For 9 crystals of three elements we compute the density, elastic constant C44 and elastic constant C12 with PBEsol, using the unnamed plane-wave code, and collect the results in the table below.

| crystal | density (g/cm³) | C44 (GPa) | C12 (GPa) |
|---|---|---|---|
| MgNi2Ge (Heusler) | 7.17 | 74 | 129.8 |
| Ta2MoN3 (P-6) | 12.55 | 156 | 259.3 |
| Sc2GaCu (P4/mmm) | 5.31 | 69 | 29.6 |
| YPtBi (half-Heusler) | 11.14 | 46 | 68.5 |
| Ti2Sb2O7 (Fd-3m) | 5.72 | 70 | 121.8 |
| TiNb2Ru3 (P4/mmm) | 9.91 | 81 | 172.6 |
| AlCuIr (P3m1) | 11.69 | 63 | 132.6 |
| Ti2CuRu (P4/mmm) | 7.70 | 71 | 147.5 |
| Sc3CuO (Pm-3m) | 4.53 | 65 | 65.3 |

For the density, Ta2MoN3 marks the upper end of the table at 12.55 g/cm³, and Sc3CuO marks the lower end at 4.53 g/cm³. The density and the elastic constant C12 largely move together: where the density is higher, the elastic constant C12 is usually higher too. Compare YPtBi with MgNi2Ge. The density of YPtBi is higher (11.14 g/cm³ against 7.17 g/cm³), while its elastic constant C12 is lower (68.5 GPa against 129.8 GPa).